Table of Debye temperature, Drude plasma energy, c-axis product of resistivity and mean free path and shear modulus for crystals of space group P-3m1

VASP was used with PBEsol for all entries. The table holds Debye temperature, Drude plasma energy, c-axis product of resistivity and mean free path and shear modulus. It covers 11 crystals of space group P-3m1.

```
crystal   elastic Debye temperature (K)  Drude plasma energy (eV)  c-axis product of resistivity and mean free path (×10⁻¹⁶ Ω m²)  shear modulus (GPa)
TiNbC2                           754.79                     4.624                                                          16.237               160.12
HfTi2CN2                         714.87                     6.027                                                          13.147               188.68
WMoC2                            675.90                     4.214                                                          15.486               242.81
Al3Fe2Ni                         663.78                     4.045                                                          14.016               125.03
TaMoC2                           629.31                     4.984                                                           9.275               204.48
HfNbC2                           568.58                     4.656                                                          17.221               157.71
ZrAl2Ru3                         456.52                     4.475                                                          12.141                95.95
ScAl3Ni2                         427.91                     4.870                                                          10.470                45.58
Ru3Si2                           399.90                     6.313                                                           7.220                70.89
Ti3MoGe2                         341.47                     3.379                                                          10.328                44.60
In3Pd2                           272.12                     5.667                                                          19.022                45.76
```

The top value of the Debye temperature belongs to TiNbC2: 754.79 K. The bottom value belongs to In3Pd2: 272.12 K. A higher shear modulus mostly goes with a higher Debye temperature. The link is not strict. WMoC2 and TiNbC2 break this trend. WMoC2 has the higher shear modulus of the two, 242.81 GPa against 160.12 GPa. Yet its Debye temperature is lower: 675.90 K against 754.79 K. 5 of the crystals contain carbon. Their mean Debye temperature is 668.69 K. For the others it is 426.95 K.